This memo collects calculated volume per atom, density and formation energy for 11 crystals that contain arsenic. The calculations were run with rev-vdW-DF2 in VASP 6.6.1.

\begin{tabular}{lrrrr}
\hline
crystal & structure & volume per atom (Å³) & density (g/cm³) & formation energy (eV/atom) \\
\hline
AlB4As2N3 & Cm & 13.246 & 3.29 & -0.33 \\
BAs & P6\_3/mmc & 18.290 & 3.89 & 0.42 \\
AlBSbAs & R3m & 19.715 & 4.94 & 0.25 \\
As4IN & P3m1 & 21.379 & 5.70 & 0.27 \\
As5P & Aem2 & 22.187 & 5.06 & 0.05 \\
Ge2SbAsSe5 & P3m1 & 23.913 & 5.68 & -0.22 \\
CdSiAsCl & P3m1 & 25.610 & 4.07 & -0.01 \\
SbAs3Te4Se2 & Pm & 27.672 & 6.09 & -0.09 \\
Ga2In2SbAs3 & P3m1 & 27.790 & 5.34 & -0.14 \\
Sn4SbAs3Te8S2 & Cm & 28.877 & 6.09 & -0.20 \\
SiPbSbAs & R3m & 33.525 & 5.35 & 0.17 \\
\hline
\end{tabular}

Of the crystals in the table, BAs has the highest formation energy, at 0.42 eV/atom, and AlB4As2N3 has the lowest, at −0.33 eV/atom. Knowing the formation energy of a crystal in this table says little about its volume per atom.